# Crystals of space group Fmmm that contain silicon and their lattice parameter b and lattice parameter a

In this section we compare 9 crystals of space group Fmmm that contain silicon. With PBEsol in the unnamed code, we calculate their lattice parameter b and lattice parameter a, which the table lists.

```
crystal  b (Å)  a (Å)
HgSi4     5.93  4.813
CdSi4     5.94  4.827
AgSi4     6.08  4.934
TaW2Si6   7.91  4.556
NbW2Si6   7.93  4.554
TiMoSi    8.25  4.956
ZrMoSi    8.34  5.131
NbMoSi    8.38  5.021
HfMoSi    8.39  5.084
```

As a rule, the table shows a larger lattice parameter b for crystals whose lattice parameter a is larger. The trend breaks for CdSi4 and NbW2Si6. Although the lattice parameter a of CdSi4 is larger (4.827 Å, compared with 4.554 Å for NbW2Si6), the lattice parameter b of CdSi4 is smaller (5.94 Å, compared with 7.93 Å).

The lattice parameter a ranges from 4.554 Å for NbW2Si6 up to 5.131 Å for ZrMoSi. The lattice parameter a is almost the same for AgSi4 (4.934 Å) and TiMoSi (4.956 Å). Their lattice parameters b, 6.08 Å and 8.25 Å, are clearly different.